Calculated shear modulus, longitudinal speed of sound and density (method PBEsol, code unnamed) are tabulated for 13 crystals that contain carbon. The mean atomic mass follows directly from the composition and is not a calculated quantity.

| crystal | structure | shear modulus (GPa) | mean atomic mass (u) | longitudinal speed of sound (km/s) | density (g/cm³) |
|---|---|---|---|---|---|
| Ta3Mo3C4N2 | P2 | 228 | 75.6 | 7.4 | 11.9 |
| ZrTaAlC | P-6m2 | 110 | 77.8 | 6.1 | 8.4 |
| Nb2Mo2CN3 | P3m1 | 235 | 54.0 | 8.7 | 8.7 |
| Zr2NbCN2 | P3m1 | 176 | 52.6 | 8.2 | 7.5 |
| TiNb2CN2 | P-6m2 | 168 | 45.6 | 8.5 | 7.2 |
| Nb2C | CdI2 type | 57 | 65.9 | 6.3 | 7.9 |
| VMo7C4 | P3m1 | 153 | 64.2 | 7.4 | 8.8 |
| RuC2 | Pmmn | 87 | 41.7 | 6.3 | 7.5 |
| SiC5 | P-3m1 | 299 | 14.7 | 14.5 | 3.4 |
| TaW2MoC4 | Pmm2 | 238 | 86.6 | 7.1 | 13.7 |
| Hf2PC | P-3m1 | 81 | 100.0 | 5.1 | 11.2 |
| Sn2CO6 | C2 | 15 | 38.4 | 3.1 | 5.3 |
| SiC3N4 | Pm | 197 | 15.0 | 12.5 | 3.4 |

Crystals with a higher longitudinal speed of sound tend to have a higher shear modulus as well. Compare TiNb2CN2 and TaW2MoC4: longitudinal speed of sound 8.5 km/s and 7.1 km/s, shear modulus 168 GPa and 238 GPa. Despite the higher longitudinal speed of sound, TiNb2CN2 has the lower shear modulus.

Not all of these crystals are necessarily accessible in practice. Some have so far only been computed.